Computed surface energy, density of states near the Fermi level and work function, films with (101) faces

Calculated values of surface energy, density of states near the Fermi level and work function follow for 8 films with (101) faces. Method: PBE. Program: GPAW.

| crystal | crystal structure | film | surface energy (J/m²) | DOS within 0.2 eV of the Fermi level (states/eV per atom) | work function (eV) |
|---|---|---|---|---|---|
| HfWO4(101) | P4/mmm | 8.7 Å | 0.88 | 0.6 | 3.840 |
| SrCo2As2(101) | I4/mmm | 11.1 Å | 0.91 | 0.8 | 4.225 |
| MnGa(101) | P4/mmm | 10.9 Å | 1.28 | 0.6 | 4.520 |
| LaMn2Ge2(101) | I4/mmm | 3.8 Å | 1.38 | 0.9 | 4.482 |
| CaCo2Ge2(101) | I4/mmm | 11.1 Å | 1.47 | 0.7 | 4.358 |
| CuRh2(101) | I4/mcm | 5.5 Å | 1.56 | 1.8 | 4.888 |
| LaMn2Si2(101) | I4/mmm | 7.5 Å | 1.60 | 0.8 | 4.357 |
| Zr4CuHg(101) | P4/mmm | 6.2 Å | 1.67 | 1.4 | 3.411 |

As a rule, though with exceptions, a crystal with a higher surface energy here also has a higher density of states near the Fermi level. CaCo2Ge2(101) goes against this. Its surface energy is higher than that of SrCo2As2(101) (1.47 J/m² against 0.91 J/m²), yet its density of states near the Fermi level is lower (0.7 states/eV per atom against 0.8 states/eV per atom).